Outward shift of the neighbours and defect formation energy for point defects in crystals that contain nitrogen

Calculations with PET-MAD-S 1.6 in UPET 0.3.1 gave the outward shift of the neighbours and defect formation energy shown here. The table contains 14 point defects in crystals that contain nitrogen.

| crystal | crystal structure | defect | mean outward shift of neighbours (Å) | defect formation energy (eV) |
|---|---|---|---|---|
| Zr2HfTiN4 | Pmm2 | Zr vacancy (site 1 of 2), cell of 31 atoms | 0.082 | 4.8 |
| YSc2N3 | P2/m | N vacancy (site 2 of 4), cell of 23 atoms | 0.075 | 4.2 |
| ZrNbN2 | P-3m1 | N vacancy (next to 6 Zr), cell of 31 atoms | 0.019 | 3.7 |
| TiWN2 | Cm | Ti vacancy (site 1 of 2), cell of 23 atoms | 0.089 | 3.7 |
| Ta2Mo2CN3 | P3m1 | Ta vacancy (next to 6 N), cell of 31 atoms | 0.104 | 3.1 |
| GaInAsN | R3m | In-on-As antisite, cell of 28 atoms | 0.116 | 2.7 |
| Hf4CN3 | Cmmm | C vacancy, cell of 31 atoms | 0.037 | 2.3 |
| TiNb7N8 | Pmm2 | N vacancy (site 3 of 4), cell of 31 atoms | −0.028 | 2.2 |
| GaB5PN5 | P3m1 | P vacancy, cell of 47 atoms | −0.141 | 1.4 |
| CaN2 | I4/mmm | N vacancy, cell of 23 atoms | −0.656 | 0.4 |
| TaW2MoN4 | P3m1 | Mo-on-W antisite (site 1 of 2), cell of 32 atoms | 0.013 | −0.3 |
| WMoN2 | P6_3/mmc | Mo-on-W antisite, cell of 32 atoms | 0.012 | −0.6 |
| ZrTi2CN2 | I4mm | N-on-C antisite, cell of 30 atoms | 0.018 | −1.6 |
| AlGaIn2N4 | I-4 | Al-on-In antisite (site 1 of 2), cell of 32 atoms | −0.194 | −2.5 |

The largest value of the outward shift of the neighbours is 0.116 Å, for the In-on-As antisite in GaInAsN. The smallest is −0.656 Å, for the N vacancy in CaN2. The defect formation energy mostly rises with the outward shift of the neighbours. Crystals with a larger outward shift of the neighbours usually show a higher defect formation energy. The In-on-As antisite in GaInAsN and the N vacancy in YSc2N3 form an exception. The outward shift of the neighbours of the In-on-As antisite in GaInAsN is 0.116 Å, against 0.075 Å for the N vacancy in YSc2N3. The defect formation energy of the In-on-As antisite in GaInAsN is 2.7 eV, which is lower than the 4.2 eV of the N vacancy in YSc2N3. All defects are neutral. Their energies refer to atoms exchanged with the pure elements.